## Elastic constant C12 and shear modulus across a set of crystals that contain thorium

Each row of the table is one of 10 crystals that contain thorium, and the columns give the elastic constant C12 and shear modulus. These numbers were not measured but calculated, with PBEsol in VASP.

```
crystal,structure,C12 (GPa),shear modulus (GPa)
ThPb3,Cu3Au type,58.38,23
ThCo2,cubic Laves,142.35,42
ThZn2,P6/mmm,51.49,39
ThSn3,Cu3Au type,62.96,35
ThC,rock salt,93.29,76
ThCs2F6,P-62m,36.75,18
ThNi2,cubic Laves,121.39,46
ThRh3,Cu3Au type,145.94,87
ThAl8Cu4,I4/mmm,68.89,55
ThSeO,P4/nmm,89.39,67
```

The shear modulus and the elastic constant C12 tend to go together here. In most cases, a crystal whose shear modulus is higher also has an elastic constant C12 that is higher, although there can be exceptions. We can see an exception when we compare ThSeO with ThCo2. ThSeO has the higher shear modulus (67 GPa against 42 GPa), and yet its elastic constant C12 of 89.39 GPa is lower than the 142.35 GPa of ThCo2. The crystal with the highest shear modulus is ThRh3 (87 GPa), and the one with the lowest shear modulus is ThCs2F6 (18 GPa).